**Computed change in volume per atom and distance to the site's neighbours across aluminium-doped crystals that contain sulfur**

The following table gathers 17 aluminium-doped crystals that contain sulfur, together with their change in volume per atom and distance to the site's neighbours as calculated at the PET-OMat-S+D3(BJ) level in UPET.

```
crystal,crystal structure,defect,change in volume (%),mean distance to neighbours (Å)
Mo4Se7S,P3m1,"Al-doped, cell of 36 atoms",0.622,2.5423
PtSnSe2S2,P3m1,"Al-doped, cell of 24 atoms",-2.843,2.5173
GaIn3Se2S2,P3m1,"Al-doped, −3% biaxial strain in the (0001) plane, cell of 32 atoms",0.029,2.4927
Sn2SeS3,Cm,"Al-doped, cell of 24 atoms",-3.186,2.4782
In4Se3S,P3m1,"Al-doped, cell of 32 atoms",-1.162,2.4259
ZnHgSeS,P3m1,"Al-doped, cell of 36 atoms",0.220,2.3943
Ga3InSe3S,P3m1,"Al-doped, cell of 32 atoms",0.013,2.3795
GaS,P6_3/mmc,"Al-doped, cell of 32 atoms",-0.016,2.3413
ZnCd2S3,P3m1,"Al-doped, cell of 24 atoms",0.450,2.3190
CdS,wurtzite,"Al-doped, cell of 36 atoms",-1.466,2.2872
MgS,P6_3mc,"Al-doped, cell of 48 atoms",-0.702,2.2800
ZnCd3S4,P-43m,"Al-doped, cell of 32 atoms",-0.089,2.2790
GeS2,Ibam,"Al-doped, −2.4% biaxial strain in the (001) plane, cell of 36 atoms",0.253,2.2738
Cu2ZnSnS4,I-4,"Al-doped, cell of 32 atoms",-1.844,2.2649
ZnHgS2,P3m1,"Al-doped, cell of 36 atoms",-2.036,2.2640
SiS2,Ibam,"Al-doped, cell of 48 atoms",-0.169,2.2519
CsCSN,Pnma,"Al-doped, cell of 32 atoms",1.715,1.8033
```

Of all the crystals here, Al-doped Mo4Se7S has the largest distance to the site's neighbours (2.5423 Å), while Al-doped CsCSN has the smallest (1.8033 Å). Knowing the change in volume per atom of a crystal here tells you little about its distance to the site's neighbours, since the two show no clear connection. Grouping the crystals gives the following means for the distance to the site's neighbours: 2.4615 Å for the 7 that contain selenium, and 2.2364 Å for the remainder.